# Crystals of space group P4/mmm: minimum optical phonon frequency, minimum direct gap and maximum zone-centre phonon frequency without LO shift

This table covers 11 crystals of space group P4/mmm. For each crystal it gives the minimum optical phonon frequency, minimum direct gap and maximum zone-centre phonon frequency without LO shift. The values come from calculations with PBEsol, run in the unnamed plane-wave code.

```
crystal	min. optical phonon at Γ (cm⁻¹)	minimum direct gap (eV)	max. phonon at Γ, no LO shift (cm⁻¹)
Sc3InN4	120.05	0.24	613.7
LaSc2S4Cl	41.82	0.68	337.8
Ba2AlSbO6	109.68	0.87	672.9
CsKPb2I6	-47.82	1.20	120.2
Ba2InPO6	-617.83	1.38	1028.0
ScNbPb2O6	-196.53	1.39	743.8
InBi2BrO4	36.53	1.93	534.1
Ba2Ti3PbO9	-169.13	1.94	699.1
BaCaSn2O6	-128.66	2.05	788.7
SrTi2GeO6	-200.28	2.15	775.2
SrSn2PbO6	-90.55	2.32	737.6
```

Among these crystals, the minimum optical phonon frequency is highest for Sc3InN4 (120.05 cm⁻¹). It is lowest for Ba2InPO6 (-617.83 cm⁻¹). Crystals with a higher maximum zone-centre phonon frequency without LO shift mostly have a lower minimum optical phonon frequency. Sc3InN4 and CsKPb2I6 form an exception. Sc3InN4 has the higher maximum zone-centre phonon frequency without LO shift of the two, with 613.7 cm⁻¹ against 120.2 cm⁻¹. Its minimum optical phonon frequency, however, is higher, with 120.05 cm⁻¹ against -47.82 cm⁻¹. Ba2AlSbO6 and InBi2BrO4 form another exception. Ba2AlSbO6 has the higher maximum zone-centre phonon frequency without LO shift, at 672.9 cm⁻¹ against 534.1 cm⁻¹. Yet its minimum optical phonon frequency is higher, at 109.68 cm⁻¹ against 36.53 cm⁻¹.

In the table, a negative phonon frequency stands for an imaginary frequency. An imaginary frequency means that the structure is not stable in this form.